# Crystals that contain aluminium and their band gap and volume per atom

We ran LDA calculations in CP2K on 17 crystals that contain aluminium, and what you see in the table are the resulting band gap and volume per atom. You get the mean atomic mass straight from the formula, so it isn't a calculated result. It helps to remember that LDA usually gives band gaps smaller than those measured. So a word of caution: whether every crystal here can be made is not something these calculations show, and a few are known only on paper.

| crystal | structure | band gap (eV) | mean atomic mass (u) | volume per atom (Å³) |
|---|---|---|---|---|
| MgAl2H8 | P-3m1 | 4.0 | 7.85 | 11.5 |
| Al2InN3 | I4/mmm | 2.0 | 35.13 | 9.8 |
| AlPS4 | I222 | 2.0 | 31.03 | 22.5 |
| ScAlB2N4 | Pm | 1.9 | 18.70 | 8.3 |
| Al2GaInP4 | Pmm2 | 1.4 | 45.30 | 21.0 |
| AlGaIn2P4 | P-4m2 | 1.2 | 56.28 | 22.2 |
| AlSiTe | R-3m | 0.8 | 60.89 | 26.2 |
| Al2Ga4SbAs2P3 | Cm | 0.7 | 58.12 | 21.8 |
| AlInO3 | R3m | 0.5 | 37.96 | 11.5 |
| Al2Ga2SbP3 | Pm | 0.5 | 51.01 | 21.7 |
| Sc2AlN3 | P-3m1 | 0.2 | 26.49 | 9.9 |
| AlCu | Pmmn | 0.0 | 45.26 | 12.8 |
| AlGaPN | Pmm2 | 0.0 | 35.42 | 14.8 |
| AlAg | P-6m2 | 0.0 | 67.43 | 16.0 |
| AlGaSbAs | Pm | 0.0 | 73.35 | 25.1 |
| AlGa2As2N | P3m1 | 0.0 | 55.05 | 18.0 |
| AlInBSb3 | Cm | 0.0 | 86.32 | 25.8 |

A crystal with a larger volume per atom here usually also has a higher mean atomic mass, though it isn't a strict rule. Not every crystal fits, though. AlPS4 has a volume per atom of 22.5 Å³ against 16.0 Å³ for AlAg, but its mean atomic mass, at 31.03 u, is lower than the 67.43 u of AlAg. For volume per atom, the two ends are AlSiTe at 26.2 Å³ and ScAlB2N4 at 8.3 Å³.